The table below lists the surface energy and work function of 15 films that contain carbon, all calculated with PBE in VASP.

| crystal | crystal structure | film | surface energy (J/m²) | work function (eV) |
|---|---|---|---|---|
| TaSi2SnC2(11-20) | P3m1 | 4.7 Å | 1.60 | 4.6 |
| GeSn4C3(11-20) | P3m1 | 5.6 Å | 0.55 | 4.4 |
| Ti2AlC(10-10) | P6_3/mmc | 5.3 Å | 2.42 | 4.2 |
| ZrTa2C3(001) | Immm | 19.3 Å | 3.64 | 4.2 |
| Ta2Nb2CN3(11-20) | P3m1 | 4.5 Å | 2.89 | 4.0 |
| TiMo3CN(100) | Imm2 | 8.5 Å | 2.08 | 3.9 |
| NbMoCN(11-20) | P6_3mc | 4.4 Å | 2.85 | 3.8 |
| Nb2CN(11-20) | R-3m | 6.3 Å | 2.60 | 3.8 |
| TiTa2C3(010) | Immm | 8.9 Å | 1.51 | 3.6 |
| Zr3NbC4(11-20) | R-3m | 4.9 Å | 3.24 | 3.5 |
| Ta2VC3(110) | I4/mmm | 4.4 Å | 1.63 | 3.5 |
| Nb3CN2(010) | Immm | 8.8 Å | 1.27 | 3.3 |
| HfTiCN(110) | P4/mmm | 9.0 Å | 1.30 | 3.2 |
| TaNb2CN2(010) | Imm2 | 6.6 Å | 1.50 | 3.2 |
| Zr2CN(11-20) | R-3m | 8.2 Å | 2.90 | 3.1 |

There is no obvious connection between the surface energy and the work function across these crystals. The work function is largest for TaSi2SnC2(11-20), at 4.6 eV, and smallest for Zr2CN(11-20), at 3.1 eV. Averaged over the 8 entries that contain nitrogen, the work function is 3.5 eV, while the remaining crystals average 4.0 eV.